## Computed maximum atomic spin moment and maximum gap near the Fermi level of point defects in crystals that contain nitrogen

The table lists the maximum atomic spin moment and maximum gap near the Fermi level of 9 point defects in crystals that contain nitrogen, which we calculate with PBE in GPAW. The crystal structures stem from an earlier relaxation with PBEsol.

```
crystal	crystal structure	defect	max. spin moment of an atom (μB)	max. gap near the Fermi level (eV)
SiGeN2O	Cm	Ga-doped, cell of 30 atoms	0.08	3.34
ScAl7N8	Cm	7.14% Hg	0.10	2.47
GaAlN2	R3m	Cd-doped, cell of 28 atoms	0.13	2.27
Ga3AlN4	Pm	Pb-doped, cell of 32 atoms	0.13	1.42
YAl3N4	Cm	6.25% C	0.21	1.61
Si5GeN8	I-4	Si vacancy (site 2 of 2), cell of 27 atoms	0.23	2.56
Si3Ge3N8	R3	Ge vacancy, cell of 27 atoms	0.27	2.38
Si2GeN4	Cc	Cr-doped, cell of 28 atoms	1.71	0.91
GaN	wurtzite	Mn-doped, cell of 36 atoms	3.42	0.79
```

The maximum atomic spin moment spans from 0.08 μB for Ga-doped SiGeN2O to 3.42 μB for Mn-doped GaN. The maximum atomic spin moment and the maximum gap near the Fermi level tend to run in opposite directions: where the maximum atomic spin moment is larger, the maximum gap near the Fermi level is usually smaller. The Ge vacancy in Si3Ge3N8 departs from this tendency. Its maximum atomic spin moment is larger than that of Pb-doped Ga3AlN4 (0.27 μB against 0.13 μB), but its maximum gap near the Fermi level is larger (2.38 eV against 1.42 eV).